# Results for films with (110) faces: mean nearest-neighbour distance and work function

This table holds calculated mean nearest-neighbour distance and work function for 11 films with (110) faces. The calculations used PBEsol and were run in GPAW 26.7.0.

| crystal | crystal structure | film | mean nearest-neighbour distance (Å) | work function (eV) |
|---|---|---|---|---|
| MgScAg2(110) | – | 10 Å, Mg at the surface | 2.86 | 3.9 |
| CsRb2(110) | – | 8 Å, Rb at the surface | 4.90 | 2.3 |
| TiZn(110) | CsCl type | 8.8 Å | 2.69 | 4.6 |
| Ba2Ca5(110) | – | 14 Å, Ba at the surface | 3.80 | 2.4 |
| Au3Sn2Bi(110) | – | 15 Å, Bi at the surface | 2.99 | 4.2 |
| CuIr(110) | P4/mmm | 3.8 Å | 2.51 | 5.3 |
| Ti2AlMo(110) | Heusler | 8.9 Å | 2.65 | 4.5 |
| Ag(110) | fcc | 10.0 Å | 2.81 | 4.3 |
| NaPb(110) | P4/mmm | 4.8 Å | 3.24 | 3.3 |
| Si5Pb(110) | C2/m | 7.8 Å | 2.41 | 4.8 |
| LiGaAg2(110) | Heusler | 6.6 Å | 2.66 | 4.2 |

In this set, CsRb2(110) has the largest mean nearest-neighbour distance and Si5Pb(110) the smallest mean nearest-neighbour distance, with values of 4.90 Å and 2.41 Å. The mean nearest-neighbour distance and the work function tend to move in opposite directions in this set. An exception to this is Ag(110). Its mean nearest-neighbour distance (2.81 Å) is larger than that of LiGaAg2(110) (2.66 Å), yet its work function (4.3 eV) is larger than the 4.2 eV of LiGaAg2(110).